## Results for point defects in crystals that contain selenium: maximum gap near the Fermi level, distance to the site's neighbours, substitution energy and change in volume per atom

The maximum gap near the Fermi level, distance to the site's neighbours, substitution energy and change in volume per atom of 13 point defects in crystals that contain selenium were computed with r2SCAN. The unnamed code was used for all runs, and the table shows the results.

| crystal | crystal structure | defect | max. gap near the Fermi level (eV) | mean distance to neighbours (Å) | substitution energy (eV) | change in volume (%) |
|---|---|---|---|---|---|---|
| Ba3In2SeO5 | P4/mmm | P-doped, cell of 44 atoms | 0.25 | 3.8775 | 3.207 | 0.192 |
| Ga2Se3 | I4_1md | Bi-doped, cell of 40 atoms | 1.36 | 2.7146 | 2.265 | 1.744 |
| Zn3SeS2 | P3m1 | I-doped, cell of 48 atoms | 1.93 | 2.8376 | 2.639 | 1.808 |
| Zn5Cd2Se2S5 | R3m | Sb-doped, cell of 42 atoms | 0.66 | 2.6746 | 3.229 | 1.634 |
| HfSn3SeS7 | R3m | Ga-doped, cell of 48 atoms | 0.91 | 2.5204 | 0.872 | -1.041 |
| InAg2BSe4 | I-4 | Tl-doped, cell of 32 atoms | 0.70 | 2.6932 | 1.093 | 0.646 |
| Cd3SeS2 | Imm2 | Te-doped, cell of 30 atoms | 1.26 | 2.7904 | 0.683 | 2.220 |
| GaAgSe2 | I-42d | Cd-doped, cell of 40 atoms | 0.82 | 2.6221 | 0.943 | 0.960 |
| ZnCdSeS | Pmm2 | P-doped, cell of 32 atoms | 1.46 | 2.4046 | 2.453 | -0.010 |
| CdCu2SnSe4 | I-42m | Bi-doped, cell of 32 atoms | 0.31 | 2.7624 | 1.035 | 1.321 |
| GaTlTeSe | Ama2 | As-doped, cell of 32 atoms | 0.68 | 2.4685 | 1.871 | -1.365 |
| AlCuSe2 | I-42d | S-doped, cell of 32 atoms | 1.55 | 2.2928 | -0.416 | -1.004 |
| Zn3Hg2Se5 | R3m | Cd-doped, cell of 30 atoms | 0.21 | 2.6512 | 0.088 | 1.585 |

The largest change in volume per atom belongs to Te-doped Cd3SeS2, at 2.220 %. The smallest belongs to As-doped GaTlTeSe, at -1.365 %. As a tendency, the change in volume per atom is larger in crystals whose distance to the site's neighbours is larger. An exception to the trend: P-doped Ba3In2SeO5 has a larger distance to the site's neighbours than Sb-doped Zn5Cd2Se2S5 (3.8775 Å against 2.6746 Å), but a smaller change in volume per atom (0.192 % against 1.634 %). The defect energies are for neutral defects. Atoms are exchanged with the pure elements.